## Table of transverse speed of sound, longitudinal speed of sound and bulk modulus for crystals that contain titanium

For 8 crystals that contain titanium, transverse speed of sound, longitudinal speed of sound and bulk modulus were calculated with PET-OMat-S using UPET 0.3.1 and are tabulated below. Unlike the other columns, the mean atomic mass is taken from the formula.

| crystal | mean atomic mass (u) | transverse speed of sound (km/s) | longitudinal speed of sound (km/s) | bulk modulus (GPa) |
|---|---|---|---|---|
| Ti3Nb2VN6 (Amm2) | 38.70 | 4.61 | 8.46 | 280 |
| Ti2RuC2N (P-3m1) | 39.14 | 4.33 | 8.15 | 272 |
| TiMo8 (I4/mmm) | 90.61 | 3.20 | 6.17 | 233 |
| SrTiO3 (cubic perovskite) | 36.70 | 4.65 | 7.92 | 169 |
| TiNi6Si3Ge3 (P-6m2) | 54.01 | 3.23 | 6.01 | 157 |
| Ti2NiMo (P4/mmm) | 62.59 | 2.38 | 5.46 | 157 |
| Ti2MnSnO6 (R3) | 36.54 | 2.47 | 5.57 | 116 |
| ZrTiPb2O6 (P4mm) | 64.95 | 2.28 | 4.19 | 80 |

Crystals with a higher longitudinal speed of sound mostly have a higher transverse speed of sound. Ti3Nb2VN6 is an exception: its longitudinal speed of sound is higher than that of SrTiO3 (8.46 km/s against 7.92 km/s), yet its transverse speed of sound is lower (4.61 km/s against 4.65 km/s). Of all entries, SrTiO3 has the highest transverse speed of sound and ZrTiPb2O6 the lowest transverse speed of sound, at 4.65 km/s and 2.28 km/s.